Listed below are the calculated elastic constant C44 and bulk modulus of 12 crystals that contain silver. The calculations were done with PET-MAD-S 1.6 in UPET 0.3.1. Unlike the other columns, the mean atomic mass does not come from the calculations but simply from the formula.

| crystal | mean atomic mass (u) | C44 (GPa) | bulk modulus (GPa) |
|---|---|---|---|
| NaAg3I4 (P-43m) | 106.8 | 6 | 22.5 |
| K2AgWI6 (Fm-3m) | 113.1 | 5 | 24.3 |
| NaAgBr2 (P4/mmm) | 72.7 | 10 | 35.0 |
| YMgAg (P-62m) | 73.7 | 29 | 50.2 |
| Al5AgTe8 (F-43m) | 90.3 | 33 | 55.2 |
| In4CuAg (I422) | 105.1 | 8 | 60.4 |
| LiCdAg2 (P4/mmm) | 83.8 | 43 | 61.8 |
| LiInAg2 (Heusler) | 84.4 | 40 | 63.2 |
| MgAg2 (cubic Laves) | 80.0 | 33 | 72.3 |
| TiAl2Ag (P-6m2) | 52.4 | 59 | 94.1 |
| MgAl2AgAu2 (P-3m1) | 96.7 | 23 | 96.5 |
| Cu3Ag3Au2 (P4mm) | 113.5 | 50 | 109.8 |

Looking down the table, one sees that the bulk modulus mostly follows the elastic constant C44: crystals with a higher elastic constant C44 usually have a higher bulk modulus. LiCdAg2 is an exception to this trend: its elastic constant C44 is higher than that of MgAl2AgAu2 (43 GPa against 23 GPa), yet its bulk modulus is lower (61.8 GPa against 96.5 GPa). YMgAg and In4CuAg are likewise an exception, since YMgAg has the higher elastic constant C44, 29 GPa compared with 8 GPa, but a bulk modulus that is lower: 50.2 GPa compared with 60.4 GPa. For the 3 crystals that contain aluminium, the mean bulk modulus comes to 81.9 GPa. The other crystals give a mean of 55.5 GPa.